**Crystals that contain scandium compared by band gap and effective electron mass**

None of the values below were measured. The band gap and effective electron mass of these 9 crystals that contain scandium were calculated with PBE in CP2K.

```
crystal,band gap (eV),electron mass (mₑ)
ScTaO4 (Pmn2_1),4.08,0.90
LuScTaNbO8 (P2),3.59,2.92
LaY2ScO6 (Cm),3.33,1.21
LaScO3 (P-3m1),3.05,1.63
LaSc2BiO6 (P4/mmm),1.61,0.79
ScAl2InN4 (P3m1),1.61,0.27
Sc2Al2InN5 (R-3m),0.89,0.42
Sc2GaN3 (P-3m1),0.82,0.41
YSc2InN4 (I4/mmm),0.69,0.33
```

- By and large, the larger the effective electron mass, the larger the band gap.
- The tendency has exceptions, among them LaScO3 and ScTaO4. Although the effective electron mass of LaScO3 is larger, at 1.63 mₑ against 0.90 mₑ, its band gap is smaller: 3.05 eV against 4.08 eV.
- Split the table in two. The 5 crystals that contain oxygen average 3.13 eV in band gap, the remainder 1.00 eV.